# Elastic constant C33, elastic constant C12 and mean nearest-neighbour distance of crystals of four elements

We calculated the elastic constant C33, elastic constant C12 and mean nearest-neighbour distance of 9 crystals of four elements with PET-OMat-S. The runs were done in UPET 0.3.1. The table shows the results.

```
crystal     structure  C33 (GPa)  C12 (GPa)  mean nearest-neighbour distance (Å)
Al3GaB2N6        P3m1     534.56     181.11                                 1.73
Hf3V2CN4          R3m     404.11     149.26                                 2.18
Ta2WMoN4        P-6m2     641.98     203.46                                 2.20
Sr2HfPbO6      P4/mmm     263.20      62.97                                 2.25
ZrVSiC            R3m     256.09     102.64                                 2.26
MgZn3CdSe5        R3m      93.67      37.25                                 2.51
Ni4CuPdSn2       R-3m     265.30     126.87                                 2.55
LiZrSiP        P4/nmm     125.30      48.48                                 2.56
NaLi2LaSb2      P-3m1      63.80      16.63                                 2.94
```

The largest value of the mean nearest-neighbour distance is 2.94 Å, for NaLi2LaSb2. The smallest is 1.73 Å, for Al3GaB2N6. The mean nearest-neighbour distance and the elastic constant C33 tend to move in opposite directions. A larger mean nearest-neighbour distance mostly goes with a lower elastic constant C33.

The tendency does not hold for Ni4CuPdSn2 and ZrVSiC. The mean nearest-neighbour distance of Ni4CuPdSn2 is larger (2.55 Å, against 2.26 Å for ZrVSiC). Its elastic constant C33 is higher (265.30 GPa, against 256.09 GPa). Hf3V2CN4 and Ta2WMoN4 are close in mean nearest-neighbour distance (2.18 Å and 2.20 Å). They are far apart in elastic constant C33 (404.11 GPa and 641.98 GPa).